The density of states near the Fermi level, density and mean nearest-neighbour distance in this table were calculated for 12 crystals that contain palladium with PBE+D3(BJ). The calculations were run in GPAW. The mean atomic mass follows from the formula, so it is not a calculated result.

| crystal | structure | DOS within 0.2 eV of the Fermi level (states/eV per atom) | density (g/cm³) | mean atomic mass (u) | mean nearest-neighbour distance (Å) |
|---|---|---|---|---|---|
| Ta2PdSe2S4 | C2/m | 0.181 | 7.136 | 83.8 | 2.4392 |
| PdAsSe | Immm | 0.550 | 8.041 | 86.8 | 2.6534 |
| PdTe2 | CdI2 type | 0.479 | 8.451 | 120.5 | 2.7063 |
| NiPdTe4 | P2/m | 0.486 | 8.240 | 112.6 | 2.5988 |
| Ta2PdSe6 | C2/m | 0.163 | 8.158 | 104.7 | 2.5320 |
| TiPdMoS6 | Cm | 0.207 | 4.668 | 49.2 | 2.3805 |
| Nb2PdSe3S3 | Cm | 0.176 | 5.828 | 69.5 | 2.4606 |
| Pd2Te2SeS | P3m1 | 0.422 | 7.803 | 96.5 | 2.5775 |
| Pd3TeSe5 | P3m1 | 0.433 | 7.770 | 93.5 | 2.5573 |
| PdPtTe2Se2 | Pm | 0.429 | 9.183 | 119.1 | 2.5995 |
| HfPd2Te4Se2 | P3m1 | 0.481 | 8.217 | 117.7 | 2.6887 |
| TaNbPdS6 | Cm | 0.154 | 5.694 | 63.6 | 2.4022 |

The density of states near the Fermi level ranges from 0.154 states/eV per atom for TaNbPdS6 to 0.550 states/eV per atom for PdAsSe. Where the mean nearest-neighbour distance is larger, the density of states near the Fermi level is mostly higher as well. For Ta2PdSe6 (mean nearest-neighbour distance 2.5320 Å, density of states near the Fermi level 0.163 states/eV per atom) and TiPdMoS6 (mean nearest-neighbour distance 2.3805 Å, density of states near the Fermi level 0.207 states/eV per atom), the tendency fails: the larger mean nearest-neighbour distance belongs to Ta2PdSe6, yet its density of states near the Fermi level is lower. A further case of this kind is PdTe2 compared with PdAsSe. Although PdTe2 has the larger mean nearest-neighbour distance of the two, at 2.7063 Å against 2.6534 Å, its density of states near the Fermi level is lower, at 0.479 states/eV per atom against 0.550 states/eV per atom. The 3 crystals that contain tantalum have a mean density of states near the Fermi level of 0.166 states/eV per atom, and the others one of 0.407 states/eV per atom.